## Calculated elastic constant C12, elastic constant C11, volume per atom and shear modulus for crystals that contain copper

This page lists the elastic constant C12, elastic constant C11, volume per atom and shear modulus of 13 crystals that contain copper. I calculated all values with SevenNet-l3i5 in SevenNet.

| crystal | C12 (GPa) | C11 (GPa) | volume per atom (Å³) | shear modulus (GPa) |
|---|---|---|---|---|
| LiCuI2 (P4/mmm) | 20 | 55.70 | 25.095 | 11.48 |
| Sr2Cd5Cu5 (P-6m2) | 38 | 67.35 | 21.222 | 16.67 |
| Cu2BrCl (P3m1) | 42 | 59.54 | 21.386 | 9.94 |
| KCuF2 (P4/mmm) | 45 | 62.03 | 15.884 | 16.11 |
| LiHf4CuS8 (F-43m) | 66 | 98.24 | 20.248 | 20.23 |
| Cu2BrN (P-4m2) | 71 | 102.56 | 16.868 | 7.75 |
| InCuAu2 (P3m1) | 82 | 91.25 | 18.054 | 10.30 |
| Al3CoCu (P3m1) | 98 | 205.23 | 14.202 | 54.70 |
| Cu3AuO2 (R-3m) | 106 | 114.24 | 13.976 | 2.84 |
| Zn5CuO6 (P3m1) | 118 | 177.56 | 12.307 | 29.28 |
| Al3Cu3Ru2 (P-6m2) | 127 | 175.88 | 14.684 | 19.18 |
| CrAl5CuW (P4/mmm) | 167 | 179.02 | 14.282 | 37.58 |
| Co3Ni3Cu2 (P-4m2) | 185 | 266.63 | 11.124 | 80.75 |

I see a general tendency for a higher shear modulus to go with a higher elastic constant C11. KCuF2 does not fit the trend. Compared with Cu3AuO2, its shear modulus is higher (16.11 GPa against 2.84 GPa), while its elastic constant C11 is lower (62.03 GPa against 114.24 GPa).